# Calculated maximum zone-centre phonon frequency without LO shift, lattice parameter a and product of resistivity and mean free path for crystals of space group F-43m that contain palladium

The table below holds maximum zone-centre phonon frequency without LO shift, lattice parameter a and product of resistivity and mean free path for 8 crystals of space group F-43m that contain palladium. All values were calculated with PBEsol using VASP.

```
crystal  max. phonon at Γ, no LO shift (cm⁻¹)  a (Å)  resistivity × mean free path (×10⁻¹⁶ Ω m²)
Li2AlPd                                438.49   6.04                                       8.217
Li2GaPd                                425.39   6.01                                       8.203
Li2InPd                                381.89   6.31                                       8.896
Li2PdSb                                367.71   6.29                                      11.467
InCu4Pd                                344.40   6.84                                      13.265
Cu4PdSn                                340.61   6.86                                       9.093
Mg2AlPd                                317.44   6.40                                      11.806
Zn2AlPd                                250.25   6.08                                      10.218
```

Where the product of resistivity and mean free path is larger, the maximum zone-centre phonon frequency without LO shift is mostly lower. Counterexample: product of resistivity and mean free path of InCu4Pd is larger than that of Zn2AlPd (13.265 ×10⁻¹⁶ Ω m², 10.218 ×10⁻¹⁶ Ω m²), yet the maximum zone-centre phonon frequency without LO shift of InCu4Pd is higher (344.40 cm⁻¹, 250.25 cm⁻¹). Replacing one element down its group lowers the maximum zone-centre phonon frequency without LO shift each time: Li2AlPd 438.49 cm⁻¹, Li2GaPd 425.39 cm⁻¹, Li2InPd 381.89 cm⁻¹. Li2AlPd has the highest maximum zone-centre phonon frequency without LO shift in the table, 438.49 cm⁻¹. Zn2AlPd has the lowest, 250.25 cm⁻¹.